Below are 7 crystals that contain arsenic. Their mean nearest-neighbour distance and elastic constant C44 come from PET-OMAD-S calculations carried out in UPET 0.3.1.

| crystal | structure | mean nearest-neighbour distance (Å) | C44 (GPa) |
|---|---|---|---|
| K4ZnBiAs | R3m | 3.0000 | 1 |
| Li6AsP | P4/mmm | 2.6843 | 18 |
| Mg2BeAsP | P3m1 | 2.4784 | 28 |
| GaIn4As5 | I-4m2 | 2.5896 | 34 |
| Re3As2S3 | P-62m | 2.4294 | 50 |
| V6SiAs | Pm-3 | 2.3789 | 89 |
| Mo6SnAs | Pm-3 | 2.5319 | 94 |

The mean nearest-neighbour distance and the elastic constant C44 tend to move in opposite directions: a larger mean nearest-neighbour distance usually means a lower elastic constant C44. Mo6SnAs and Re3As2S3 go against this tendency: Mo6SnAs has the larger mean nearest-neighbour distance (2.5319 Å against 2.4294 Å), yet its elastic constant C44, 94 GPa, is higher than that of Re3As2S3, 50 GPa. Of all entries, K4ZnBiAs has the largest mean nearest-neighbour distance (3.0000 Å) and V6SiAs has the smallest (2.3789 Å).